# Calculated maximum gap near the Fermi level, change in volume per atom and distance to the site's neighbours of point defects in crystals that contain selenium

Using PBE in GPAW, the maximum gap near the Fermi level, change in volume per atom and distance to the site's neighbours were calculated for 18 point defects in crystals that contain selenium, and these values make up the table below.

| crystal | crystal structure | defect | max. gap near the Fermi level (eV) | change in volume (%) | mean distance to neighbours (Å) |
|---|---|---|---|---|---|
| Zn4TeSe3 | P-43m | In-doped, cell of 32 atoms | 0.61 | 2.4 | 2.782 |
| Zn3CdSe4 | Pmm2 | I-doped, +1.2% biaxial strain in the (100) plane, cell of 32 atoms | 0.81 | 2.1 | 2.889 |
| ZnCdSeS | P3m1 | Ga-doped, cell of 32 atoms | 0.79 | -0.3 | 2.472 |
| MgPb2SeS2 | Immm | Sb-doped, cell of 30 atoms | 0.33 | 1.4 | 2.834 |
| Zn2SeS | P3m1 | 11.1% Cl | 1.11 | 1.5 | 2.630 |
| ZnSe | wurtzite | 25% As | 0.31 | -0.5 | 2.499 |
| Li2Se | antifluorite | Cl-doped, cell of 48 atoms | 2.77 | 0.2 | 2.750 |
| Cd4TeSe2S | Pmm2 | 12.5% P | 0.39 | -0.9 | 2.517 |
| KPt2Se3 | R-3m | Ir-doped, cell of 24 atoms | 0.92 | -0.5 | 2.527 |
| Zn2TeSe | P-4m2 | Bi-doped, cell of 32 atoms | 0.47 | 0.6 | 2.663 |
| BaCu2Se2 | I4/mmm | Br-doped, cell of 25 atoms | 0.75 | 4.3 | 3.378 |
| Na2Ga2Se3 | C2/m | S-doped, cell of 28 atoms | 1.23 | -1.0 | 2.385 |
| ZnGeSeC | I2_12_12_1 | 25% Ga, +3% biaxial strain in the (100) plane | 0.25 | 0.3 | 2.045 |
| ZnCd5Se5S | Pm | 20% Al | 0.53 | -1.1 | 2.499 |
| CdSe | wurtzite | 5.56% I | 0.53 | 2.7 | 3.064 |
| Sn2SeS3 | Ima2 | As-doped, cell of 24 atoms | 0.29 | -0.5 | 2.758 |
| MnSe | R-3m | Sb-doped, cell of 28 atoms | 0.60 | 2.1 | 2.851 |
| ZnBeTeSe | P3m1 | Li-doped, cell of 36 atoms | 1.22 | 1.2 | 2.588 |

Of all the crystals in the table, Br-doped BaCu2Se2 has the largest change in volume per atom at 4.3 %, while ZnCd5Se5S with 20% Al has the smallest change in volume per atom at -1.1 %. Crystals with a larger distance to the site's neighbours tend to have a larger change in volume per atom as well, although this is a general tendency and not a strict rule. When Cd4TeSe2S with 12.5% P and ZnGeSeC with 25% Ga are compared, the tendency is reversed: Cd4TeSe2S with 12.5% P has the larger distance to the site's neighbours, 2.517 Å against 2.045 Å, yet its change in volume per atom is smaller, -0.9 % against 0.3 %. Another case that goes against the trend involves As-doped Sn2SeS3 and Li-doped ZnBeTeSe, where the distance to the site's neighbours of As-doped Sn2SeS3 (2.758 Å) is larger than that of Li-doped ZnBeTeSe (2.588 Å), while the change in volume per atom of As-doped Sn2SeS3, at -0.5 %, is smaller than that of Li-doped ZnBeTeSe, at 1.2 %. The crystals In-doped Zn4TeSe3 and As-doped Sn2SeS3 show that a similar distance to the site's neighbours does not mean a similar change in volume per atom, since their distance to the site's neighbours values are 2.782 Å and 2.758 Å but their change in volume per atom values are 2.4 % and -0.5 %.